Computed minimum direct gap and effective electron mass across crystals of space group I-42m

For 7 crystals of space group I-42m, we calculated minimum direct gap and effective electron mass with SCAN, using GPAW 26.7.0. The results are given in the following table. The crystal structures used here had been relaxed beforehand with r2SCAN. The mean atomic mass listed in the table is not a calculated result. It follows directly from the chemical formula.

| crystal | minimum direct gap (eV) | electron mass (mₑ) | mean atomic mass (u) |
|---|---|---|---|
| Mg2AlCuTe4 | 1.84 | 0.17 | 81.2 |
| ZrZnCu2Se4 | 1.01 | 0.63 | 74.9 |
| TiZnCu2Se4 | 0.76 | 1.17 | 69.5 |
| Mg2AlCuSe4 | 1.91 | 0.18 | 56.9 |
| BaSrZr2O6 | 4.08 | 0.70 | 50.3 |
| BaCaZr2O6 | 4.27 | 0.99 | 45.6 |
| Mg2AlCuS4 | 2.59 | 0.25 | 33.4 |

The minimum direct gap ranges from 0.76 eV for TiZnCu2Se4 to 4.27 eV for BaCaZr2O6. When the crystals are compared pairwise, the one with the higher mean atomic mass mostly has the smaller minimum direct gap.

Not every pair follows the rule. For Mg2AlCuTe4 the mean atomic mass is 81.2 u and for TiZnCu2Se4 it is 69.5 u, yet the minimum direct gap of Mg2AlCuTe4 (1.84 eV) is larger than that of TiZnCu2Se4 (0.76 eV). If the table is split into the 3 crystals that contain selenium and the remainder, the mean minimum direct gap is 1.23 eV in the first group and 3.19 eV in the second. The series Mg2AlCuS4 2.59 eV, Mg2AlCuSe4 1.91 eV, Mg2AlCuTe4 1.84 eV replaces one element by the next one down the same group, and the minimum direct gap decreases with every step. Calculations of this kind do not show whether all of these crystals can be made, and some of them exist only on paper.